### Table of crystals that contain vanadium with their density, mean nearest-neighbour distance and minimum direct gap

For 12 crystals that contain vanadium, the table gives density, mean nearest-neighbour distance and minimum direct gap. Everything in it was computed with PBE in VASP.

```json
[
  {"crystal": "TaNb2VO10 (P1)", "density (g/cm³)": 5.0, "mean nearest-neighbour distance (Å)": 1.82, "minimum direct gap (eV)": 1.621},
  {"crystal": "KNaNbVO6 (Pmmm)", "density (g/cm³)": 4.2, "mean nearest-neighbour distance (Å)": 2.08, "minimum direct gap (eV)": 0.584},
  {"crystal": "V4AgBiO12 (P-1)", "density (g/cm³)": 4.2, "mean nearest-neighbour distance (Å)": 1.79, "minimum direct gap (eV)": 1.517},
  {"crystal": "Ba3V2CdO9 (P-3m1)", "density (g/cm³)": 6.1, "mean nearest-neighbour distance (Å)": 2.09, "minimum direct gap (eV)": 1.427},
  {"crystal": "VGaO4 (Pmc2_1)", "density (g/cm³)": 4.5, "mean nearest-neighbour distance (Å)": 1.87, "minimum direct gap (eV)": 1.436},
  {"crystal": "V2S5 (Pmmn)", "density (g/cm³)": 2.2, "mean nearest-neighbour distance (Å)": 2.14, "minimum direct gap (eV)": 0.595},
  {"crystal": "V2Zn2O7 (C2/m)", "density (g/cm³)": 4.0, "mean nearest-neighbour distance (Å)": 1.77, "minimum direct gap (eV)": 2.474},
  {"crystal": "Na2VBiO6 (R3)", "density (g/cm³)": 5.4, "mean nearest-neighbour distance (Å)": 2.01, "minimum direct gap (eV)": 0.983},
  {"crystal": "BaNb2V2O11 (R-3m)", "density (g/cm³)": 3.9, "mean nearest-neighbour distance (Å)": 1.85, "minimum direct gap (eV)": 2.165},
  {"crystal": "VGaC2 (P6_3mc)", "density (g/cm³)": 4.9, "mean nearest-neighbour distance (Å)": 1.92, "minimum direct gap (eV)": 0.771},
  {"crystal": "V2O5 (C2/c)", "density (g/cm³)": 4.1, "mean nearest-neighbour distance (Å)": 1.71, "minimum direct gap (eV)": 1.448},
  {"crystal": "Li3VTe4O12 (P1)", "density (g/cm³)": 4.5, "mean nearest-neighbour distance (Å)": 1.88, "minimum direct gap (eV)": 1.978}
]
```

Crystals with a larger minimum direct gap mostly have a smaller mean nearest-neighbour distance, though not in every case. A case that breaks the pattern is BaNb2V2O11. Its minimum direct gap is larger than that of V2O5 (2.165 eV vs. 1.448 eV), and still its mean nearest-neighbour distance is larger, 1.85 Å against 1.71 Å for V2O5. Likewise for Ba3V2CdO9 and VGaC2, the minimum direct gap is larger for Ba3V2CdO9 (1.427 eV, compared with 0.771 eV for VGaC2), and still the mean nearest-neighbour distance of Ba3V2CdO9 is larger (2.09 Å, compared with 1.92 Å).